Crystals of space group Imm2: densities of states near the Fermi level

For 17 crystals of space group Imm2 I ran PBEsol calculations in Quantum ESPRESSO. The table shows the resulting densities of states near the Fermi level. I didn't compute the mean atomic mass. It is simply worked out from the formula.

| crystal | mean atomic mass (u) | DOS within 0.2 eV of the Fermi level (states/eV per atom) |
|---|---|---|
| Si2Ge3Pb | 80 | 0.070 |
| Si4GeSnC4 | 35 | 0.142 |
| Al2InAsN2 | 45 | 0.152 |
| GeSn2Pb7 | 176 | 0.230 |
| TiWO4 | 49 | 0.292 |
| TaNb2CN2 | 68 | 0.365 |
| Nb4CN3 | 53 | 0.383 |
| Cd2ReC2 | 87 | 0.390 |
| Ti2WCN2 | 53 | 0.400 |
| Hf2Ti3SiCN3 | 58 | 0.410 |
| Nb2SnS | 84 | 0.419 |
| ScAu7Pt | 180 | 0.435 |
| TiRuMo2N2 | 61 | 0.544 |
| TiVMoN3 | 39 | 0.627 |
| Ti2VMoN2 | 45 | 0.741 |
| VNiPt | 102 | 0.786 |
| V4Fe4N | 49 | 1.067 |

The mean atomic mass tells you little about the density of states near the Fermi level in this table. I don't see a consistent pattern. Taking only the 4 crystals that contain vanadium, the average density of states near the Fermi level is 0.805 states/eV per atom. The remaining crystals average 0.326 states/eV per atom. Of all the entries, V4Fe4N comes out with the highest density of states near the Fermi level (1.067 states/eV per atom), while the lowest density of states near the Fermi level belongs to Si2Ge3Pb (0.070 states/eV per atom).